Lattice parameter a, density and band gap of crystals of space group R32 that contain bismuth

We calculated the lattice parameter a, density and band gap of 10 crystals of space group R32 that contain bismuth with PBEsol, using the unnamed plane-wave code, and collect the values below.

```
crystal	a (Å)	density (g/cm³)	band gap (eV)
Ti3Nb3Bi2	7.502	9.511	0.00
In5Au6Bi	7.499	12.126	0.00
LaFe2BiO6	5.445	8.293	0.00
GaBiO3	5.564	8.432	1.41
LaAl2BiO6	5.356	7.679	2.70
LaIn2BiO6	5.868	8.070	1.95
CrBiO3	5.607	8.117	0.18
InAu6Bi5	7.849	13.192	0.00
LaSc2BiO6	5.726	6.828	1.86
NaLiBi2O6	5.593	7.105	0.58
```

Crystals that contain lanthanum (4 in the table) reach a mean band gap of 1.63 eV, compared with 0.36 eV for the rest. In most pairs of crystals, the one with the larger band gap has the lower density. GaBiO3 and CrBiO3 go against this tendency. GaBiO3 has the larger band gap (1.41 eV against 0.18 eV), yet its density, 8.432 g/cm³, is higher than that of CrBiO3, 8.117 g/cm³. Calculations with PBEsol usually underestimate band gaps relative to measurement.